**Point defects in crystals that contain phosphorus: maximum atomic spin moment and gap between filled and empty levels**

For 8 point defects in crystals that contain phosphorus, the table gives maximum atomic spin moment and gap between filled and empty levels. Everything in it was computed with r2SCAN in VASP. For the geometries, I used structures that had already been relaxed with PBEsol, a different method.

| crystal | crystal structure | defect | max. spin moment of an atom (μB) | gap between filled and empty levels (eV) |
|---|---|---|---|---|
| Li5PS4Cl2 | Amm2 | 6.25% Bi | 0.5 | 0.6 |
| GaPO4 | I-4 | P vacancy, cell of 29 atoms | 0.2 | 0.1 |
| Al2InP3 | P3m1 | Al-on-P antisite (next to 1 Al and 3 In), cell of 24 atoms | 0.0 | 0.0 |
| MoPO5 | P4/n | Ge-doped, cell of 28 atoms | 0.7 | 0.0 |
| Al4AsP3 | R3m | Al interstitial, cell of 49 atoms | 0.1 | 0.0 |
| NiP2O6 | P-31m | O vacancy, cell of 26 atoms | 1.7 | 1.2 |
| Al6InP7 | R3m | P vacancy (site 5 of 7), cell of 41 atoms | 0.1 | 0.0 |
| AlP | wurtzite | Al-on-P antisite, cell of 36 atoms | 0.2 | 0.2 |

Averaged over the 4 crystals that contain aluminium, the gap between filled and empty levels is 0.1 eV, compared with 0.5 eV for the others. There is a general tendency for the maximum atomic spin moment to be larger where the gap between filled and empty levels is larger, with some exceptions. It doesn't hold for the P vacancy in GaPO4 and Ge-doped MoPO5. With 0.1 eV against 0.0 eV, the P vacancy in GaPO4 has the larger gap between filled and empty levels of the two, yet its maximum atomic spin moment (0.2 μB) is smaller than that of Ge-doped MoPO5 (0.7 μB).